A table of crystals that contain manganese with their degree of spin polarisation near the Fermi level, maximum atomic spin moment and mean nearest-neighbour distance

Calculations with r2SCAN in the unnamed code give the degree of spin polarisation near the Fermi level, maximum atomic spin moment and mean nearest-neighbour distance for the 9 crystals that contain manganese in the table below.

| crystal | degree of spin polarisation (%) | max. spin moment of an atom (μB) | mean nearest-neighbour distance (Å) |
|---|---|---|---|
| Mn2ZnO6 (P-31m) | 100 | 2.354 | 1.8778 |
| MnAlCo2 (Heusler) | 30 | 2.918 | 2.4514 |
| MnPbO2 (Cmcm) | 27 | 2.989 | 1.9876 |
| MnTlCuN2 (P-4m2) | 47 | 3.029 | 2.1686 |
| MnPdO2 (R-3m) | 40 | 3.475 | 1.9944 |
| MnCoIrGe (F-43m) | 82 | 3.545 | 2.5650 |
| Mn3Co3Pt2 (P4mm) | 39 | 3.881 | 2.5603 |
| Mn3AlPt4 (Im-3m) | 16 | 4.099 | 2.6850 |
| MnHg (CsCl type) | 36 | 4.219 | 2.8839 |

- The mean nearest-neighbour distance ranges from 1.8778 Å for Mn2ZnO6 up to 2.8839 Å for MnHg.
- If we compare two crystals, the one with the larger mean nearest-neighbour distance will in most cases also have the larger maximum atomic spin moment.
- MnAlCo2 and MnPdO2 go against this. Although MnAlCo2 has the larger mean nearest-neighbour distance of the two (2.4514 Å and 1.9944 Å), its maximum atomic spin moment of 2.918 μB is smaller than the 3.475 μB of MnPdO2.